## Crystals that contain indium: density and Fermi velocity

This section collects density and Fermi velocity for 6 crystals that contain indium. The values are results of rev-vdW-DF2 calculations carried out with CP2K 2026.2.

```
crystal  structure  density (g/cm³)  mean Fermi velocity (×10⁵ m/s)
InCu2Ag      F-43m             9.04                          12.776
InSn          Cmme             6.77                          10.162
InPd     CsCl type            10.26                           9.268
InSe     rock salt             6.21                           8.176
In2PN         R-3m             6.64                           6.629
Ca2GaIn       Amm2             3.98                           5.643
```

At the upper end of the density column stands InPd with 10.26 g/cm³. At the lower end stands Ca2GaIn with 3.98 g/cm³. When the crystals are compared pairwise, the one with the higher density mostly has the higher Fermi velocity too. An exception is found in InPd and InCu2Ag. The density is 10.26 g/cm³ for InPd and 9.04 g/cm³ for InCu2Ag, so InPd has the higher density, while its Fermi velocity, 9.268 ×10⁵ m/s, is lower than that of InCu2Ag, 12.776 ×10⁵ m/s.